Crystals of space group Ima2: lattice parameter b, mean nearest-neighbour distance, lattice parameter c and density

Calculated values (GFN1-xTB, tblite) of the lattice parameter b, mean nearest-neighbour distance, lattice parameter c and density are listed for 10 crystals of space group Ima2.

| crystal | b (Å) | mean nearest-neighbour distance (Å) | c (Å) | density (g/cm³) |
|---|---|---|---|---|
| Al3GaSbAs3 | 8.0740 | 2.4361 | 11.46 | 4.44 |
| AlInP2 | 8.1295 | 2.4321 | 11.51 | 3.56 |
| Al2AsP | 7.8538 | 2.3869 | 11.12 | 3.09 |
| GaAlP2 | 7.9129 | 2.4068 | 11.20 | 3.00 |
| Al2GaInAsP3 | 8.0291 | 2.4108 | 11.24 | 3.72 |
| SiGe5Sn2 | 8.3529 | 2.5059 | 11.81 | 5.06 |
| In2AsP | 8.5108 | 2.5911 | 12.04 | 5.11 |
| GaAlAs2 | 8.0134 | 2.4383 | 11.35 | 4.49 |
| AlGa2InAsP3 | 8.0203 | 2.4166 | 11.40 | 4.06 |
| B2PN | 5.8815 | 1.7092 | 8.32 | 3.09 |

- Crystals with a larger lattice parameter c mostly have a larger lattice parameter b as well.
- GaAlAs2 and Al2GaInAsP3 go against this. GaAlAs2 has the larger lattice parameter c (11.35 Å against 11.24 Å), yet its lattice parameter b is smaller: 8.0134 Å against 8.0291 Å.
- The lattice parameter b is largest for In2AsP (8.5108 Å) and smallest for B2PN (5.8815 Å).